### Crystals of space group Imma: density and mean nearest-neighbour distance

The table lists the density and mean nearest-neighbour distance of 17 crystals of space group Imma, calculated with GFN1-xTB in tblite 0.8.0.

```
crystal	density (g/cm³)	mean nearest-neighbour distance (Å)
Si2PbN4	7.1	1.884
HfSi2N4	6.9	1.868
Ag2IBr	6.5	2.973
WS3	6.0	2.327
Ag2BrCl	5.9	2.828
Si2SnN4	5.7	1.846
TiVC2	5.6	2.070
Ge2Sn	5.5	2.522
Ge4C	5.2	2.301
MgGa2O4	5.1	1.923
SiSn2	5.0	2.613
ZrSi2N4	4.8	1.877
Si2GeN4	4.7	1.851
SiGeSn	4.6	2.505
Si4Sn	3.2	2.444
Si5Ge2	3.0	2.431
Si5C2	2.0	1.913
```

In this table the mean nearest-neighbour distance and the density show no clear relation. The mean nearest-neighbour distance neither rises nor falls throughout the series Si2GeN4 1.851 Å, Si2SnN4 1.846 Å, Si2PbN4 1.884 Å, where a single element moves down its group.